A table of 7 crystals with the cubic perovskite structure that contain oxygen is given below, with the density, band gap and mean nearest-neighbour distance of each. These quantities were computed with vdW-DF-cx, and VASP was used for the calculations.

```
crystal	density (g/cm³)	band gap (eV)	mean nearest-neighbour distance (Å)
BaNbO3	6.669	0.000	2.2237
ZrGeO3	5.100	1.389	2.2204
HfGeO3	7.399	1.466	2.2004
GeSnO3	6.126	1.737	2.1755
SrTiO3	5.112	1.816	2.1150
CaTiO3	3.945	1.867	2.0864
TiGeO3	4.904	2.033	2.0843
```

Of all crystals in the table, BaNbO3 has the largest mean nearest-neighbour distance, 2.2237 Å, while TiGeO3 has the smallest mean nearest-neighbour distance, 2.0843 Å. It can be checked that the ranking by mean nearest-neighbour distance is the ranking by band gap turned upside down, for every crystal in the table. The series TiGeO3 2.0843 Å, ZrGeO3 2.2204 Å, HfGeO3 2.2004 Å shows that moving one element down its group of the periodic table does not always shift the mean nearest-neighbour distance the same way.